## Calculated densities of states near the Fermi level of crystals of space group Cmme

Below are the densities of states near the Fermi level of 6 crystals of space group Cmme. They were calculated with WC. The program was FLEUR MaX-R8.1. All structures had already been relaxed with PBEsol. This is a different method from the one used for the values. Unlike the other columns, the mean atomic mass does not come from the calculations. It is read off the formula.

```
crystal  mean atomic mass (u)  DOS within 0.2 eV of the Fermi level (states/eV per atom)
NiCu3                    62.3                                                      0.650
Cu3Rh                    73.4                                                      0.710
FeCo                     57.4                                                      1.137
CoCu3                    62.4                                                      0.589
Fe2Ni                    56.8                                                      1.074
MnFe                     55.4                                                      1.430
```

Among these crystals, the density of states near the Fermi level is highest for MnFe (1.430 states/eV per atom). It is lowest for CoCu3 (0.589 states/eV per atom). Where the density of states near the Fermi level is higher, the mean atomic mass is usually lower. Cu3Rh and NiCu3 go against this tendency. The density of states near the Fermi level of Cu3Rh is higher, at 0.710 states/eV per atom against 0.650 states/eV per atom. Yet its mean atomic mass is higher, at 73.4 u against 62.3 u. The 3 crystals that contain iron have a mean density of states near the Fermi level of 1.214 states/eV per atom. The remaining crystals have a mean of 0.650 states/eV per atom.